# Table of lattice parameter a and formation energy for crystals of space group Pm-3n

Calculated values of lattice parameter a and formation energy are tabulated for 10 crystals of space group Pm-3n. The method is PET-MAD-S 1.6 and the program UPET 0.3.1.

<table>
<tr><th>crystal</th><th>a (Å)</th><th>formation energy (eV/atom)</th></tr>
<tr><td>V3Sn</td><td>4.93</td><td>−0.102</td></tr>
<tr><td>Nb3Au</td><td>5.22</td><td>−0.123</td></tr>
<tr><td>Nb3Sn</td><td>5.32</td><td>−0.223</td></tr>
<tr><td>Nb3Al</td><td>5.19</td><td>−0.230</td></tr>
<tr><td>Nb3Sb</td><td>5.29</td><td>−0.359</td></tr>
<tr><td>PtMo3</td><td>4.99</td><td>−0.108</td></tr>
<tr><td>IrMo3</td><td>4.96</td><td>−0.087</td></tr>
<tr><td>Nb3Ir</td><td>5.15</td><td>−0.459</td></tr>
<tr><td>MgNb3</td><td>5.30</td><td>0.263</td></tr>
<tr><td>Nb3Ga</td><td>5.18</td><td>−0.248</td></tr>
</table>

The formation energy does not follow the lattice parameter a in any evident way in these data.